We now look at 9 point defects in crystals that contain carbon. Their change in volume per atom, distance to the site's neighbours and substitution energy, as given below, come from PBE calculations carried out in the unnamed plane-wave code.

```json
[
  {"crystal": "Zr3CN", "crystal structure": "R3c", "defect": "S-doped, cell of 30 atoms", "change in volume (%)": 2.28, "mean distance to neighbours (Å)": 2.4796, "substitution energy (eV)": -1.127},
  {"crystal": "Si3GeSn2C4", "crystal structure": "P3m1", "defect": "N-doped, cell of 40 atoms", "change in volume (%)": 0.27, "mean distance to neighbours (Å)": 2.1404, "substitution energy (eV)": 0.238},
  {"crystal": "Zr5C2N3", "crystal structure": "R-3m", "defect": "S-doped, cell of 40 atoms", "change in volume (%)": 1.80, "mean distance to neighbours (Å)": 2.4814, "substitution energy (eV)": 0.268},
  {"crystal": "Ta3AlC2", "crystal structure": "P6_3/mmc", "defect": "O-doped, cell of 48 atoms", "change in volume (%)": 0.13, "mean distance to neighbours (Å)": 2.2866, "substitution energy (eV)": -0.889},
  {"crystal": "HfTa3C4", "crystal structure": "R-3m", "defect": "B-doped, +3% biaxial strain in the (111) plane, cell of 32 atoms", "change in volume (%)": 0.35, "mean distance to neighbours (Å)": 2.2995, "substitution energy (eV)": 0.154},
  {"crystal": "Hf4CN2", "crystal structure": "I-4m2", "defect": "Sn-doped, cell of 35 atoms", "change in volume (%)": 1.08, "mean distance to neighbours (Å)": 2.4701, "substitution energy (eV)": 3.659},
  {"crystal": "Ta3Nb2C5", "crystal structure": "R-3m", "defect": "Al-doped, cell of 40 atoms", "change in volume (%)": -0.63, "mean distance to neighbours (Å)": 2.1937, "substitution energy (eV)": 1.821},
  {"crystal": "Zr2NbMoC4", "crystal structure": "C2/m", "defect": "N-doped, cell of 32 atoms", "change in volume (%)": 0.02, "mean distance to neighbours (Å)": 2.3310, "substitution energy (eV)": -1.321},
  {"crystal": "Hf3NbC4", "crystal structure": "R-3m", "defect": "S-doped, cell of 32 atoms", "change in volume (%)": 2.39, "mean distance to neighbours (Å)": 2.4718, "substitution energy (eV)": -0.207}
]
```

There is a general tendency for the change in volume per atom to be larger in crystals whose distance to the site's neighbours is larger. An exception appears with S-doped Zr5C2N3 and S-doped Hf3NbC4. The change in volume per atom of S-doped Zr5C2N3 is smaller (1.80 %, against 2.39 % for S-doped Hf3NbC4), even though S-doped Zr5C2N3 has the larger distance to the site's neighbours (2.4814 Å, against 2.4718 Å). We see the same kind of departure when comparing N-doped Zr2NbMoC4 with N-doped Si3GeSn2C4. Here N-doped Zr2NbMoC4 has the larger distance to the site's neighbours, 2.3310 Å as opposed to 2.1404 Å, and yet its change in volume per atom (0.02 %) is smaller than that of N-doped Si3GeSn2C4 (0.27 %). Sn-doped Hf4CN2 and S-doped Hf3NbC4 have nearly the same distance to the site's neighbours (2.4701 Å and 2.4718 Å), yet their values of change in volume per atom differ clearly: 1.08 % against 2.39 %. Here the defects carry no charge, and any atom added or removed is exchanged with its pure element.